## Table of band gap, electron affinity and ionisation energy: films that contain lithium

For 15 films that contain lithium, the table shows band gap, electron affinity and ionisation energy. These are results of PBE calculations run in VASP 6.6.1. Crystal structures were relaxed with PBEsol before these calculations.

| crystal | crystal structure | film | band gap (eV) | electron affinity (eV) | ionisation energy (eV) |
|---|---|---|---|---|---|
| LiGaS2(11-20) | P3m1 | 15.2 Å | 1.44 | 4.345 | 5.783 |
| LiAuTe4(010) | P2/c | 4.4 Å | 0.90 | 4.071 | 4.974 |
| LiAg2Br3(010) | Cmmm | 8.4 Å | 0.97 | 3.967 | 4.934 |
| LiGaO2(11-20) | R-3m | 5.8 Å | 2.56 | 3.448 | 6.007 |
| NaLiS2(010) | C2/m | 4.6 Å | 1.90 | 3.287 | 5.187 |
| LiTaO3(11-20) | R3c | 10.3 Å | 3.53 | 3.262 | 6.792 |
| Li2AlGaO4(010) | C2/m | 5.7 Å | 3.07 | 3.061 | 6.130 |
| LiBeAs(100) | P4/nmm | 14.9 Å | 1.21 | 2.908 | 4.121 |
| LiCuBrCl(11-20) | P3m1 | 5.8 Å | 2.55 | 2.761 | 5.310 |
| Li2ScInO4(100) | I-4m2 | 8.5 Å | 2.63 | 2.645 | 5.274 |
| LiAlO2(001) | P4_12_12 | 9.4 Å | 3.87 | 2.436 | 6.310 |
| Na3Li2Cl5(001) | – | 14 Å, Li at the surface | 5.00 | 2.160 | 7.161 |
| Li3AuS2(010) | Ibam | 5.6 Å | 2.45 | 1.857 | 4.304 |
| RbNaLi2O2(100) | Pmn2_1 | 6.9 Å | 1.43 | 1.481 | 2.915 |
| NaLiCl2(110) | P4/mmm | 10.7 Å | 5.38 | 1.363 | 6.741 |

The band gap ranges from 0.90 eV for LiAuTe4(010) to 5.38 eV for NaLiCl2(110). As a rule, though with exceptions, a crystal with a higher ionisation energy here also has a larger band gap. Not every pair follows the tendency. LiAuTe4(010) has a higher ionisation energy than RbNaLi2O2(100) (4.974 eV and 2.915 eV), but its band gap is smaller (0.90 eV and 1.43 eV).